**Results for crystals that contain tungsten: elastic constant C13, transverse speed of sound and elastic constant C11**

This section reports calculated elastic constant C13, transverse speed of sound and elastic constant C11 for 11 crystals that contain tungsten. All values were obtained with EAM as implemented in LAMMPS.

| crystal | C13 (GPa) | transverse speed of sound (km/s) | C11 (GPa) |
|---|---|---|---|
| W5Mo3 (R32) | 209 | 2.9 | 441.62 |
| Co3Pd3PtW (P-4m2) | 208 | 1.9 | 238.78 |
| Pt4W (I4/m) | 207 | 1.4 | 266.38 |
| W3Mo4 (R3m) | 206 | 3.1 | 473.46 |
| TaW2 (I4/mmm) | 193 | 2.6 | 402.36 |
| TaW6 (R-3) | 192 | 2.7 | 484.41 |
| WMo8 (I4/mmm) | 180 | 3.4 | 464.15 |
| AgW3 (R-3m) | 172 | 2.6 | 421.69 |
| Ti2TaW5 (I4/mmm) | 168 | 2.7 | 340.03 |
| Pd4W (I4/m) | 147 | 1.6 | 196.80 |
| Ti2NiW (P4/mmm) | 140 | 2.7 | 227.14 |

The highest transverse speed of sound in the table belongs to WMo8 (3.4 km/s), the lowest to Pt4W (1.4 km/s). In general, the transverse speed of sound is higher where the elastic constant C11 is higher, with some exceptions.

The tendency does not hold for TaW2 and Ti2NiW: with 402.36 GPa the elastic constant C11 of TaW2 is higher than the 227.14 GPa of Ti2NiW, while the transverse speed of sound of TaW2, 2.6 km/s, is lower than that of Ti2NiW, 2.7 km/s. The tendency likewise fails for TaW6 relative to W5Mo3. With values of 484.41 GPa and 441.62 GPa, the elastic constant C11 of TaW6 is higher, whereas its transverse speed of sound (2.7 km/s) is lower than that of W5Mo3 (2.9 km/s). The mean transverse speed of sound is 3.1 km/s for the 3 crystals that contain molybdenum and 2.3 km/s for all other crystals in the table.